# Table of formation energy, mean nearest-neighbour distance and density for crystals that contain copper

This entry covers 9 crystals that contain copper. Their formation energy, mean nearest-neighbour distance and density come from r2SCAN+rVV10 calculations run in the unnamed code.

```
crystal            formation energy (eV/atom)  mean nearest-neighbour distance (Å)  density (g/cm³)
AlCuPt2 (I4/mmm)                       -0.748                               2.6291            14.64
AlCuPd2 (I4/mmm)                       -0.642                               2.6101             9.37
InCu5 (P-62m)                           0.010                               2.5706             9.32
AlCuRu2 (Heusler)                      -0.089                               2.5567             9.44
CuSn3O4 (Amm2)                         -1.184                               2.0522             5.92
Cu2O (Cmcm)                            -0.391                               1.8536             6.20
Cu2O (P4_32_12)                        -0.344                               1.8524             6.37
Cu2O (Pn-3m)                           -0.487                               1.8314             6.28
Cu2O (Fd-3m)                           -0.207                               1.8074             3.27
```

The mean nearest-neighbour distance mostly rises along with the density. Cu2O (P4_32_12) does not fit this tendency. Its density is higher than that of CuSn3O4 (6.37 g/cm³ against 5.92 g/cm³), yet its mean nearest-neighbour distance is smaller (1.8524 Å against 2.0522 Å).